We calculate the change in volume per atom, distance to the site's neighbours and density of states near the Fermi level of 11 hafnium-doped crystals with r2SCAN, using the unnamed code, and collect the results in the table below.

| crystal | crystal structure | defect | change in volume (%) | mean distance to neighbours (Å) | DOS within 0.4 eV of the Fermi level (states/eV per atom) |
|---|---|---|---|---|---|
| TiTa3C4 | Pmmm | Hf-doped, cell of 32 atoms | 0.686 | 2.2563 | 0.28 |
| TiNb3N4 | Imm2 | Hf-doped, cell of 32 atoms | 1.272 | 2.2415 | 0.37 |
| VB2 | P6/mmm | Hf-doped, cell of 24 atoms | 3.821 | 2.3652 | 0.38 |
| MoN | P6_3/mmc | Hf-doped, cell of 72 atoms | 0.456 | 2.2359 | 0.38 |
| TaRe | Cmmm | Hf-doped, cell of 32 atoms | 0.406 | 2.7863 | 0.46 |
| ScAl2 | cubic Laves | Hf-doped, cell of 24 atoms | -0.761 | 3.1441 | 0.46 |
| TiAg | P4/nmm | Hf-doped, cell of 32 atoms | 0.995 | 2.9179 | 0.51 |
| NbIr | P4/mmm | Hf-doped, cell of 32 atoms | 0.571 | 2.8667 | 0.78 |
| Ti | Cmmm | Hf-doped, +3% biaxial strain in the (10-10) plane, cell of 36 atoms | 0.451 | 3.0445 | 1.03 |
| Ac3In | P6_3/mmc | Hf-doped, cell of 24 atoms | -2.341 | 3.6632 | 1.09 |
| Th3Y | Cu3Au type | Hf-doped, cell of 32 atoms | -1.228 | 3.5133 | 1.49 |

Hf-doped Ac3In has the largest distance to the site's neighbours in the table (3.6632 Å), and Hf-doped MoN has the smallest distance to the site's neighbours (2.2359 Å). A higher density of states near the Fermi level largely goes together with a larger distance to the site's neighbours, though not for every pair of crystals. Compared with Hf-doped ScAl2, Hf-doped NbIr has a higher density of states near the Fermi level (0.78 states/eV per atom against 0.46 states/eV per atom) but a smaller distance to the site's neighbours (2.8667 Å against 3.1441 Å), contrary to the trend.